# Computed effective hole mass, shear modulus and elastic constant C33, crystals that contain tellurium

I ran PBE+D3(BJ) calculations in the unnamed plane-wave code for 12 crystals that contain tellurium and collected their effective hole mass, shear modulus and elastic constant C33 in the table below. These calculations do not tell me whether all of these crystals can be made. Some of them exist only on paper.

```
crystal    structure  hole mass (mₑ)  shear modulus (GPa)  C33 (GPa)
MoTeS         P6_3mc           0.902                   45         79
WTeSe          P-6m2           0.585                   44         70
WMoTe2Se2      P-6m2           0.595                   43         70
LaBiTe2O      P4/nmm           0.660                   20         69
W2TeSe3        P-3m1           1.352                   44         69
MoTeSe         P-6m2           0.792                   41         68
Sb2Te2S          R3m           0.181                   25         50
Al2TeSe        P-6m2           0.330                   17         35
La4Te3S3         R3m           1.823                   13         35
Ga2TeSe         P3m1           0.189                   18         34
Al4Te2SeS       P3m1           0.369                   17         33
CaAsTe3          R-3           0.396                   11         12
```

Of all entries, MoTeS comes out with the highest shear modulus (45 GPa). The lowest shear modulus is that of CaAsTe3, at 11 GPa. Sorting by elastic constant C33 roughly sorts by shear modulus too, since higher elastic constants C33 tend to come with higher shear moduli. One pair that does not fit is WMoTe2Se2 (elastic constant C33 70 GPa, shear modulus 43 GPa) and W2TeSe3 (elastic constant C33 69 GPa, shear modulus 44 GPa). The elastic constant C33 of WMoTe2Se2 is higher, and still its shear modulus is lower. The 3 crystals that contain tungsten have a mean shear modulus of 44 GPa, the others one of 23 GPa.